Using PBE in CP2K, the band gaps were calculated for 11 crystals of space group I4_1/a that contain oxygen, and the results are tabulated below. Structures come from an earlier relaxation with PBEsol. The mean atomic mass column follows directly from each formula and was not calculated.

| crystal | mean atomic mass (u) | band gap (eV) |
|---|---|---|
| BaWO4 | 64.2 | 4.69 |
| SrWO4 | 55.9 | 4.43 |
| CaWO4 | 48.0 | 4.07 |
| NaReO4 | 45.5 | 3.68 |
| HfSnO4 | 60.2 | 3.14 |
| BaTeO4 | 54.8 | 2.80 |
| MoPbO4 | 61.2 | 2.55 |
| NaIO4 | 35.6 | 2.04 |
| NbO2 | 41.6 | 0.19 |
| ZnNi2O4 | 35.3 | 0.00 |
| CdNi2O4 | 42.0 | 0.00 |

The band gap climbs steadily down the group: CaWO4 4.07 eV, SrWO4 4.43 eV, BaWO4 4.69 eV. The band gap and the mean atomic mass broadly move together: crystals with a larger band gap generally have a higher mean atomic mass. Compare CaWO4 with MoPbO4: the band gap is 4.07 eV against 2.55 eV, so larger for CaWO4, while the mean atomic mass of CaWO4 is lower, 48.0 u against 61.2 u. NaReO4 relative to BaTeO4 is a further case. Its band gap is larger (3.68 eV and 2.80 eV respectively), whereas its mean atomic mass is lower (45.5 u and 54.8 u respectively).